Calculated densities of states near the Fermi level of crystals that contain niobium

Listed below are the densities of states near the Fermi level of 7 crystals that contain niobium, as calculated with PBE in FLEUR. These calculations start from structures that had already been relaxed with PBEsol. The mean atomic mass is not a result of the calculations. It follows directly from the chemical formula.

| crystal | structure | DOS within 0.2 eV of the Fermi level (states/eV per atom) | mean atomic mass (u) |
|---|---|---|---|
| Nb4C3 | R-3m | 0.389 | 58.24 |
| TaNb4N5 | P-6m2 | 0.102 | 62.26 |
| TaNbN2 | Pmm2 | 0.063 | 75.47 |
| HfTa2Nb2N5 | I4/mmm | 0.360 | 79.62 |
| Hf2Nb2C3 | I4/mmm | 0.629 | 82.69 |
| Ti3Nb3SnSb | R3 | 1.401 | 82.85 |
| TaNb3Mo2 | P-3m1 | 0.843 | 108.59 |

At the top end of the density of states near the Fermi level range stands Ti3Nb3SnSb with 1.401 states/eV per atom. The bottom end is TaNbN2 with 0.063 states/eV per atom. Sorting by density of states near the Fermi level brings out a trend: the mean atomic mass is mostly higher where the density of states near the Fermi level is higher, even if not in every case. Against this tendency, Nb4C3 has a higher density of states near the Fermi level than TaNbN2 (0.389 states/eV per atom against 0.063 states/eV per atom) but a lower mean atomic mass (58.24 u against 75.47 u). The 3 crystals that contain nitrogen have a mean density of states near the Fermi level of 0.175 states/eV per atom. For the others, the mean is 0.816 states/eV per atom.